Below are r2SCAN values of surface energy, band gap and mean nearest-neighbour distance for 8 films with (001) faces, all calculated with VASP.

\begin{tabular}{lrrrrr}
\hline
crystal & crystal structure & film & surface energy (J/m²) & band gap (eV) & mean nearest-neighbour distance (Å) \\
\hline
MgTe(001) & rock salt & 11.9 Å & 0.267 & 1.250 & 2.87 \\
Sn(001) & fcc & 9.5 Å & 0.283 & 0.000 & 3.23 \\
In(001) & I-43d & 7.3 Å & 0.437 & 0.000 & 3.13 \\
La(001) & fcc & 5.1 Å & 0.738 & 0.000 & 3.63 \\
In3Ru(001) & P4\_2/mnm & 7.2 Å & 1.414 & 0.000 & 2.68 \\
PaC2(001) & I4/mmm & 12.2 Å & 1.690 & 0.000 & 1.68 \\
RuO2(001) & rutile & 6.2 Å & 1.974 & 0.000 & 1.86 \\
ZrO2(001) & P4\_2/mnm & 8.1 Å & 2.057 & 3.511 & 2.01 \\
\hline
\end{tabular}

The mean nearest-neighbour distance is usually smaller where the surface energy is higher. La(001) runs against this trend: its surface energy is higher than that of MgTe(001) (0.738 J/m² against 0.267 J/m²), yet its mean nearest-neighbour distance is larger (3.63 Å against 2.87 Å). MgTe(001) sits at the bottom of the surface energy range with 0.267 J/m², and ZrO2(001) at the top with 2.057 J/m².